## Surface energy, mean nearest-neighbour distance and density of states near the Fermi level in a set of films with (001) faces that contain carbon

For 16 films with (001) faces that contain carbon, the surface energy, mean nearest-neighbour distance and density of states near the Fermi level were calculated with PBE using VASP 6.6.1, and the results are collected in the table below.

```
crystal        crystal structure    film  surface energy (J/m²)  mean nearest-neighbour distance (Å)  DOS within 0.2 eV of the Fermi level (states/eV per atom)
ZrC(001)               rock salt   7.1 Å                   1.61                                 2.30                                                      0.188
HfC(001)               rock salt  18.6 Å                   1.72                                 2.28                                                      0.126
Zr3CN2(001)               I4/mmm   7.0 Å                   1.19                                 2.26                                                      0.256
Zr2HfCN2(001)               Immm  14.7 Å                   2.26                                 2.24                                                      0.346
Hf3CN2(001)               I4/mmm   6.9 Å                   1.29                                 2.23                                                      0.251
HfTa2C3(001)                Immm  14.4 Å                   3.58                                 2.22                                                      0.293
Hf2TaC3(001)              I4/mmm  13.7 Å                   1.67                                 2.22                                                      0.185
Ta2NbC3(001)                Immm  14.3 Å                   3.30                                 2.19                                                      0.425
TaNb2C3(001)                Immm  14.3 Å                   2.98                                 2.19                                                      0.401
TaC(001)               rock salt  11.2 Å                   1.54                                 2.19                                                      0.334
Hf5CN4(001)                 I4/m   9.1 Å                   1.54                                 2.18                                                      0.284
TiTa2C3(001)                Immm  18.8 Å                   3.62                                 2.18                                                      0.322
NbC(001)               rock salt   4.5 Å                   1.54                                 2.14                                                      0.365
Nb3CN2(001)                 Immm   9.5 Å                   1.75                                 2.14                                                      0.479
CaC2(001)                   Cmcm   4.8 Å                   1.41                                 1.74                                                      0.825
LaC2(001)                 I4/mmm   6.6 Å                   0.77                                 1.70                                                      0.327
```

As a rule, though not without exceptions, the crystals with a higher density of states near the Fermi level are those with a smaller mean nearest-neighbour distance. Zr2HfCN2(001) and Hf5CN4(001) illustrate an exception: the density of states near the Fermi level of Zr2HfCN2(001) (0.346 states/eV per atom) is higher than that of Hf5CN4(001) (0.284 states/eV per atom), but the mean nearest-neighbour distance of Zr2HfCN2(001) (2.24 Å) is larger than that of Hf5CN4(001) (2.18 Å).

Ta2NbC3(001) and LaC2(001) also run against the tendency, in that the higher density of states near the Fermi level belongs to Ta2NbC3(001) (0.425 states/eV per atom, against 0.327 states/eV per atom for LaC2(001)), while the mean nearest-neighbour distance of Ta2NbC3(001), 2.19 Å, is larger than the 1.70 Å found for LaC2(001). Comparing TiTa2C3(001) with LaC2(001) shows that similar densities of states near the Fermi level (0.322 states/eV per atom, 0.327 states/eV per atom) can coexist with quite different mean nearest-neighbour distances (2.18 Å, 1.70 Å). At 2.30 Å, the mean nearest-neighbour distance of ZrC(001) exceeds that of every other entry, and at 1.70 Å, the mean nearest-neighbour distance of LaC2(001) is below all the rest.